Substitution energy, distance to the site's neighbours and density of states near the Fermi level of point defects in crystals that contain niobium

The entries in the table are the substitution energy, distance to the site's neighbours and density of states near the Fermi level of 11 point defects in crystals that contain niobium, computed with PBEsol in VASP.

```
crystal	crystal structure	defect	substitution energy (eV)	mean distance to neighbours (Å)	DOS within 0.4 eV of the Fermi level (states/eV per atom)
TaNb2N3	Amm2	W-doped, cell of 30 atoms	1.54	2.19	0.092
KSrNbPO6	F-43m	Ta-doped, cell of 40 atoms	0.00	2.02	0.370
TaNbCN	R-3m	Bi-doped, cell of 32 atoms	6.68	2.35	0.312
NbN	WC type	Ti-doped, cell of 36 atoms	-0.56	2.20	0.187
Ta3Nb	Fm-3m	W-doped, cell of 32 atoms	-0.14	2.80	1.254
Ti3NbO8	Pmm2	Bi-doped, cell of 24 atoms	4.91	2.25	0.334
Nb2PC	P6_3/mmc	Sc-doped, cell of 32 atoms	-0.74	2.25	0.308
NbSi3C4	P3m1	Ta-doped, cell of 32 atoms	-0.20	2.08	0.252
Zr2HfNbN4	P-6m2	B-doped, cell of 32 atoms	2.19	2.27	0.298
TiNbCo6	P4/mmm	Ta-doped, cell of 32 atoms	-0.23	2.53	1.272
Ti2NbAs2C	P3m1	Mn-doped, cell of 24 atoms	1.38	2.44	0.581
```

There is a general tendency in the table for the density of states near the Fermi level to be higher when the distance to the site's neighbours is larger. The trend does not hold for B-doped Zr2HfNbN4 and Ta-doped KSrNbPO6. With 2.27 Å, B-doped Zr2HfNbN4 has the larger distance to the site's neighbours (against 2.02 Å for Ta-doped KSrNbPO6), but its density of states near the Fermi level is lower: 0.298 states/eV per atom against 0.370 states/eV per atom. Of the crystals listed, W-doped Ta3Nb has the largest distance to the site's neighbours, 2.80 Å, and Ta-doped KSrNbPO6 the smallest, 2.02 Å. Averaged over the 3 crystals that contain tantalum, the distance to the site's neighbours is 2.45 Å. For the remaining crystals the mean is 2.25 Å. We treat the defects as neutral and give their energies for the exchange of atoms with the pure elements.